**Crystals of space group P2_13 and their mean nearest-neighbour distance and density**

We ran CHGNet 0.3.0 calculations in the chgnet package for 10 crystals of space group P2_13. The table shows the resulting mean nearest-neighbour distance and density. No calculation is needed for the mean atomic mass. The formula gives it.

<table>
<tr><th>crystal</th><th>mean atomic mass (u)</th><th>mean nearest-neighbour distance (Å)</th><th>density (g/cm³)</th></tr>
<tr><td>GeO2</td><td>35</td><td>1.75</td><td>3.5</td></tr>
<tr><td>SnO2</td><td>50</td><td>1.95</td><td>4.0</td></tr>
<tr><td>CrSi</td><td>40</td><td>2.35</td><td>5.5</td></tr>
<tr><td>SnSO</td><td>56</td><td>2.33</td><td>5.7</td></tr>
<tr><td>NiSi</td><td>43</td><td>2.32</td><td>6.3</td></tr>
<tr><td>CoSi</td><td>44</td><td>2.31</td><td>6.6</td></tr>
<tr><td>BaPtSi</td><td>120</td><td>2.68</td><td>7.9</td></tr>
<tr><td>HfSO</td><td>76</td><td>2.25</td><td>8.1</td></tr>
<tr><td>FePb</td><td>132</td><td>2.78</td><td>11.1</td></tr>
<tr><td>OsSi</td><td>109</td><td>2.41</td><td>13.4</td></tr>
</table>

Compare the density and mean atomic mass columns. Mostly, where the density is higher, the mean atomic mass is higher too. Compare NiSi (density 6.3 g/cm³, mean atomic mass 43 u) with SnO2 (density 4.0 g/cm³, mean atomic mass 50 u). NiSi has the higher density, yet the lower mean atomic mass. SnO2 has the heavier atoms, but it is the less dense crystal. The reason is the space per atom. It is 20.69 Å³ for SnO2 and 11.48 Å³ for NiSi. Density is mean atomic mass over volume per atom. Likewise, CoSi does not follow the trend when set against SnSO. Its density is higher (6.6 g/cm³ versus 5.7 g/cm³). But its mean atomic mass is lower (44 u versus 56 u). Here the atomic mass does not decide the result. The atoms of SnSO are heavier, yet it is the less dense crystal. Each atom has 16.20 Å³ of space, against 10.89 Å³ in CoSi. Since density is mean atomic mass over volume per atom, that is the reason.